**Table of formation energy, lattice parameter a and band gap for crystals with the rock-salt structure**

The formation energy, lattice parameter a and band gap shown here were obtained from PW91 calculations in GPAW for 7 crystals with the rock-salt structure. The mean atomic mass was not calculated in the runs. It was worked out from the chemical formula.

| crystal | mean atomic mass (u) | formation energy (eV/atom) | a (Å) | band gap (eV) |
|---|---|---|---|---|
| BaS | 85 | -2.15 | 6.436 | 2.162 |
| MgO | 20 | -2.76 | 4.248 | 4.564 |
| BaTe | 132 | -1.82 | 7.062 | 1.601 |
| NiSb | 90 | 0.00 | 5.258 | 0.000 |
| BaSe | 108 | -2.09 | 6.661 | 1.958 |
| PbSe | 143 | -0.57 | 6.200 | 0.369 |
| PbTe | 167 | -0.41 | 6.547 | 0.775 |

I found that a higher formation energy usually went together with a smaller band gap. An exception to this was PbTe: its formation energy (-0.41 eV/atom) was higher than that of PbSe (-0.57 eV/atom), but its band gap (0.775 eV) was larger than that of PbSe (0.369 eV).